## Crystals of space group P2/m: calculated minimum optical phonon frequency, shear modulus and mean nearest-neighbour distance

For 7 crystals of space group P2/m, the minimum optical phonon frequency, shear modulus and mean nearest-neighbour distance were calculated with UPET 0.3.1 at the PET-OMAD-S level. The results are given in the table.

```
crystal,min. optical phonon at Γ (cm⁻¹),shear modulus (GPa),mean nearest-neighbour distance (Å)
ZrPd2PtGe2,20.70,23,2.621
Al5Cd,77.92,25,2.843
Li2ScTaTe4,35.40,28,2.831
Li2ScTaSe4,75.40,35,2.638
Li2ScTaS4,119.29,42,2.514
TaMo5,114.08,87,2.706
Sc5InN6,126.86,136,2.222
```

The highest shear modulus in the table is found for Sc5InN6 (136 GPa), and the lowest for ZrPd2PtGe2 (23 GPa). Crystals with a higher shear modulus tend to have a higher minimum optical phonon frequency as well. A departure from this tendency is seen for Li2ScTaTe4 and Al5Cd. Although the shear modulus of Li2ScTaTe4 (28 GPa) is higher than that of Al5Cd (25 GPa), its minimum optical phonon frequency is lower, at 35.40 cm⁻¹ against 77.92 cm⁻¹. Along the series Li2ScTaS4 42 GPa, Li2ScTaSe4 35 GPa, Li2ScTaTe4 28 GPa, obtained by replacing one element with its heavier group homologues, a steady fall in the shear modulus is observed.